### Computed band gap and formation energy for a set of crystals of space group R-3 that contain oxygen

We calculated the band gap and formation energy of 9 crystals of space group R-3 that contain oxygen with PBE in VASP. The results are collected in the table below.

<table>
<tr><th>crystal</th><th>band gap (eV)</th><th>formation energy (eV/atom)</th></tr>
<tr><td>BaCo2As2O8</td><td>0.0</td><td>−1.45</td></tr>
<tr><td>MnFeO3</td><td>0.0</td><td>−1.53</td></tr>
<tr><td>In6WO12</td><td>1.8</td><td>−1.68</td></tr>
<tr><td>AlIn3O6</td><td>1.5</td><td>−1.86</td></tr>
<tr><td>Ba2TaBiO6</td><td>2.6</td><td>−2.54</td></tr>
<tr><td>La2ZnMoO6</td><td>0.0</td><td>−2.54</td></tr>
<tr><td>Na2HfWO6</td><td>2.4</td><td>−2.56</td></tr>
<tr><td>NaTaO3</td><td>4.7</td><td>−2.65</td></tr>
<tr><td>Sc2AlGaO6</td><td>4.6</td><td>−2.88</td></tr>
</table>

Although La2ZnMoO6 and Na2HfWO6 are almost equal in formation energy (−2.54 eV/atom, −2.56 eV/atom), they differ clearly in band gap (0.0 eV, 2.4 eV). In general, the band gap is smaller where the formation energy is higher, although there are exceptions. The tendency does not hold for In6WO12 and La2ZnMoO6. For In6WO12, the formation energy is −1.68 eV/atom and the band gap is 1.8 eV. For La2ZnMoO6, they are −2.54 eV/atom and 0.0 eV. So In6WO12 has the higher formation energy but the larger band gap.